## Gap between filled and empty levels and defect formation energy of point defects in crystals that contain oxygen

The table below lists 9 point defects in crystals that contain oxygen with their gap between filled and empty levels and defect formation energy, all calculated with PBE in the unnamed code.

```
crystal    crystal structure                                             defect  gap between filled and empty levels (eV)  defect formation energy (eV)
Ga3InO6                   R3                       In vacancy, cell of 39 atoms                                       0.0                         7.693
La2O3                  P-3m1          O vacancy (4-fold site), cell of 29 atoms                                       0.5                         6.426
AlGaO3                   R32          O vacancy (site 2 of 2), cell of 39 atoms                                       3.1                         4.699
MgGa2O4                 Imma                Ga-on-Mg antisite, cell of 28 atoms                                       0.0                         3.346
BaSrHf2O6               Cmmm                   O interstitial, cell of 31 atoms                                       1.0                         2.775
MgZn2O3                   Cm  Zn-on-Mg antisite (site 2 of 2), cell of 36 atoms                                       1.3                         2.409
BaO                NiAs type                        O vacancy, cell of 35 atoms                                       0.4                         0.656
Ag2O                   Pn-3m                       Ag vacancy, cell of 23 atoms                                       0.0                         0.596
MgZnO2                 P-4m2                Mg-on-Zn antisite, cell of 64 atoms                                       2.0                        -2.318
```

In this table, the defect formation energy and the gap between filled and empty levels show no clear relation to each other. The mean defect formation energy is 5.246 eV among the 3 crystals that contain gallium and 1.757 eV among the rest.